# Point defects in crystals that contain antimony: change in volume per atom and distance to the site's neighbours

Listed below are 7 point defects in crystals that contain antimony together with their change in volume per atom and distance to the site's neighbours, as calculated in the unnamed code at the PBEsol level.

```
crystal      crystal structure                      defect  change in volume (%)  mean distance to neighbours (Å)
Hf3W3Sb2                   R32                      25% Ge                  -1.5                             2.87
AlGa2InSb4                Pmm2                    12.5% Ge                  -2.7                             2.55
InSb               zinc blende  Ru-doped, cell of 32 atoms                  -1.8                             2.54
La3SbO3                   C2/m  Si-doped, cell of 28 atoms                  -0.5                             3.75
InCdSbTe                   R3m  Si-doped, cell of 28 atoms                  -2.1                             2.57
AlIn4Sb5                    Cm  Ge-doped, cell of 30 atoms                  -0.6                             2.71
Ga4In2Sb3P3               Pmm2  Sn-doped, cell of 24 atoms                   0.3                             2.74
```

Of the crystals listed, Sn-doped Ga4In2Sb3P3 has the largest change in volume per atom (0.3 %) and AlGa2InSb4 with 12.5% Ge the smallest (-2.7 %). The change in volume per atom and the distance to the site's neighbours tend to rise together: a larger change in volume per atom mostly goes with a larger distance to the site's neighbours. One case running against this is Ru-doped InSb, whose change in volume per atom (-1.8 %) exceeds that of AlGa2InSb4 with 12.5% Ge (-2.7 %) while its distance to the site's neighbours (2.54 Å) is smaller than that of AlGa2InSb4 with 12.5% Ge (2.55 Å).